Calculated bulk modulus, lattice parameter c, density and elastic constant C11 of crystals with the wurtzite structure

Here we look at 9 crystals with the wurtzite structure. Their bulk modulus, lattice parameter c, density and elastic constant C11, as listed below, are results of calculations with MACE-MPA-0, performed in MACE.

```
crystal  bulk modulus (GPa)  c (Å)  density (g/cm³)  C11 (GPa)
HgSe                  39.84  7.248              7.5      57.70
SnC                  118.72  5.916              6.7     194.90
InN                  112.68  5.788              6.6     189.41
GaN                  155.22  5.250              6.0     309.83
BeSe                  85.35  6.046              4.1     147.18
ZnS                   68.37  6.311              4.0     113.39
BN                   401.18  4.185              3.5     864.21
AlN                  175.62  5.026              3.2     360.65
MgO                  120.29  5.176              2.8     204.23
```

Among these crystals, the bulk modulus is highest for BN and lowest for HgSe, with values of 401.18 GPa and 39.84 GPa respectively. In this table, ranking the crystals by bulk modulus and ranking them by elastic constant C11 give the same sequence in every position. Of the crystals in the table, 4 contain nitrogen. Their mean bulk modulus is 211.18 GPa, whereas the remaining crystals have a mean of 86.51 GPa.